Films that contain indium: ionisation energy, surface energy and minimum direct gap

Using VASP with PBEsol, the ionisation energy, surface energy and minimum direct gap were calculated for 15 films that contain indium, and the results are collected in the table below.

```
crystal	crystal structure	film	ionisation energy (eV)	surface energy (J/m²)	minimum direct gap (eV)
YSc2InN4(100)	I-4m2	11.5 Å	3.8	1.1	1.0
Sc3In2N5(010)	Immm	6.9 Å	4.1	1.1	0.8
CaIn2P2(11-20)	P6_3/mmc	4.0 Å	4.1	0.7	0.6
Ga3In2As5(100)	I-4m2	8.2 Å	4.9	0.6	0.9
AlIn4Sb5(100)	Imm2	4.6 Å	4.9	0.4	1.2
InCuO2(11-20)	P3m1	3.4 Å	5.1	0.6	1.0
RbInS2(110)	I-42d	10.4 Å	5.1	0.4	2.1
GaIn4AsP4(010)	Cm	8.2 Å	5.2	0.7	1.2
InAs(11-20)	wurtzite	6.4 Å	5.2	0.5	1.2
AlGa2In3P6(100)	C2	6.0 Å	5.5	0.8	0.7
InN(110)	zinc blende	3.5 Å	5.5	1.2	1.2
AlInAs2(11-20)	P3m1	4.1 Å	5.6	0.5	1.9
Al3In2AsP4(100)	Imm2	4.0 Å	5.7	0.7	2.0
InGaZnO4(11-20)	R3m	8.3 Å	6.1	1.1	1.5
InF3(11-20)	R-3c	5.4 Å	9.7	0.7	3.5
```

Looking at the ionisation energy, the two ends of the range are InF3(11-20) with 9.7 eV and YSc2InN4(100) with 3.8 eV. When the crystals are compared, those with a larger minimum direct gap usually also show a higher ionisation energy, though there may be exceptions. AlIn4Sb5(100) departs from this tendency: its minimum direct gap is larger than that of AlGa2In3P6(100) (1.2 eV against 0.7 eV), yet its ionisation energy is lower (4.9 eV against 5.5 eV).